For this report, 10 single layers were studied. Their maximum atomic spin moment and band gap, as calculated with WC in GPAW, are shown in the table. The crystal structures used here had been relaxed beforehand with a different method, PBEsol.

```
crystal    max. spin moment of an atom (μB)  band gap (eV)
MnCdCl4                                4.37            2.1
MnCdBrCl3                              4.37            2.0
MnCdBr3Cl                              4.36            1.9
MnBi2S4                                4.15            0.8
CrI3                                   2.78            1.3
CrBr3                                  2.73            1.6
CrBrO                                  2.71            0.5
VBrO                                   1.79            0.0
NiPS3                                  1.10            0.0
NiO                                    0.81            0.0
```

When the crystals are compared, those with a larger band gap usually also show a larger maximum atomic spin moment, though there may be exceptions. CrBr3 departs from this tendency: its band gap is larger than that of MnBi2S4 (1.6 eV against 0.8 eV), yet its maximum atomic spin moment is smaller (2.73 μB against 4.15 μB). For the crystals that contain manganese, 4 in total, the mean maximum atomic spin moment is 4.31 μB. For the rest it is 1.99 μB.